## Maximum atomic spin moment and density of states near the Fermi level for a set of point defects in crystals that contain manganese

In this example we computed the maximum atomic spin moment and density of states near the Fermi level of 13 point defects in crystals that contain manganese. Every calculation used PBE and was run in CP2K. All structures had been relaxed with PBEsol before we ran the calculations described here.

```
crystal	crystal structure	defect	max. spin moment of an atom (μB)	DOS within 0.4 eV of the Fermi level (states/eV per atom)
Na2Mn2CS	P4mm	C-on-S antisite, cell of 24 atoms	1.8	0.5
MnCoP	Pnma	25% S	2.9	0.5
Mn2CdSi	P4/mmm	25% In	2.6	0.6
VMnCS	P3m1	25% N	2.5	0.6
MnB2	P6/mmm	Mn vacancy, cell of 23 atoms	2.6	0.3
TaMnSi	P-62m	As-doped, cell of 27 atoms	0.9	0.7
LaMn2Ge2	I4/mmm	In-doped, cell of 25 atoms	2.6	0.7
LiMg6MnO8	P4/mmm	O vacancy (next to 4 Mg and 2 Mn), cell of 31 atoms	4.0	0.0
ScMnSi	P-62m	11.1% As	2.6	0.6
La2MnCoSi2	P-4m2	Ca-doped, cell of 24 atoms	0.0	0.9
MnCu2SnS4	I-42m	25% Pd	4.3	0.3
Na2Mn2SbAs	P4mm	25% Cu	4.2	0.5
MnAlIn	Fmmm	25% Ge	2.3	0.6
```

The density of states near the Fermi level and the maximum atomic spin moment tended to move in opposite directions. Crystals whose density of states near the Fermi level was higher mostly had a maximum atomic spin moment that was smaller. The trend did not hold for every pair. In-doped LaMn2Ge2 had the higher density of states near the Fermi level (0.7 states/eV per atom against 0.5 states/eV per atom), yet its maximum atomic spin moment (2.6 μB) was larger than that of the C-on-S antisite in Na2Mn2CS (1.8 μB). Likewise, MnCoP with 25% S had a higher density of states near the Fermi level than the Mn vacancy in MnB2 (0.5 states/eV per atom versus 0.3 states/eV per atom). Its maximum atomic spin moment, however, was larger: we obtained 2.9 μB for MnCoP with 25% S and 2.6 μB for the Mn vacancy in MnB2.